Here we look at 9 crystals that contain antimony. For each one, the table gives the formation energy, shear modulus, bulk modulus and elastic constant C13, calculated with SevenNet-0 using SevenNet.

| crystal | structure | formation energy (eV/atom) | shear modulus (GPa) | bulk modulus (GPa) | C13 (GPa) |
|---|---|---|---|---|---|
| NaSbSe2 | R-3m | -0.649 | 17 | 37.34 | 25.3 |
| Al2Ga5Sb4P3 | R3m | -0.247 | 17 | 46.73 | 29.8 |
| AlGaInSb3 | P3m1 | -0.139 | 14 | 41.25 | 30.8 |
| Sb2SeO2 | I4/mmm | -0.888 | 24 | 77.83 | 44.8 |
| Al7Sb2P5 | R3m | -0.460 | 28 | 71.62 | 47.4 |
| ThSbTe | P4/nmm | -1.074 | 20 | 63.93 | 47.8 |
| In3SbO6 | R3 | -1.468 | 42 | 119.20 | 83.4 |
| Li2TaSbO6 | R-3 | -2.210 | 90 | 137.55 | 94.9 |
| TiNi2Sb | P6_3/mmc | -0.448 | 17 | 144.27 | 111.9 |

The highest elastic constant C13 belongs to TiNi2Sb (111.9 GPa), and the lowest to NaSbSe2 (25.3 GPa). There is a tendency here: a higher elastic constant C13 usually goes along with a higher bulk modulus. ThSbTe and Sb2SeO2 go against this. With 47.8 GPa, ThSbTe has the higher elastic constant C13 (for Sb2SeO2 it is 44.8 GPa), but the bulk modulus of ThSbTe, 63.93 GPa, is lower than that of Sb2SeO2, 77.83 GPa. We can split the table into two groups: 3 crystals that contain aluminium, with a mean elastic constant C13 of 36.0 GPa, and the rest, with a mean of 68.0 GPa.